We report the bulk modulus and longitudinal speed of sound of 9 crystals that contain oxygen. All values were obtained from SevenNet-0 calculations performed with SevenNet 0.13.0.

| crystal | structure | bulk modulus (GPa) | longitudinal speed of sound (km/s) |
|---|---|---|---|
| Mg3ZnO4 | Pm-3m | 149 | 7.753 |
| YNbO4 | Cmmm | 156 | 6.851 |
| ZrCoO3 | R3c | 146 | 6.221 |
| BaSrHfSnO6 | P2/m | 149 | 6.063 |
| ScAlBi2O6 | P-6m2 | 151 | 5.422 |
| CuSi2SnO6 | C2/c | 71 | 5.340 |
| BaCaPt3O8 | R3m | 120 | 4.655 |
| LiPbBO4 | I-4 | 56 | 4.037 |
| Sr4As2O | I4/mmm | 42 | 3.908 |

A higher bulk modulus is, for the most part, accompanied by a higher longitudinal speed of sound. A counterexample is given by ScAlBi2O6 and ZrCoO3. With a bulk modulus of 151 GPa, ScAlBi2O6 exceeds ZrCoO3 (146 GPa) in this respect, but its longitudinal speed of sound, 5.422 km/s, is lower than the 6.221 km/s found for ZrCoO3. A similar bulk modulus does not imply a similar longitudinal speed of sound, as the case of Mg3ZnO4 (149 GPa, 7.753 km/s) and ScAlBi2O6 (151 GPa, 5.422 km/s) shows. The highest bulk modulus in the table, 156 GPa, belongs to YNbO4, and the lowest, 42 GPa, to Sr4As2O.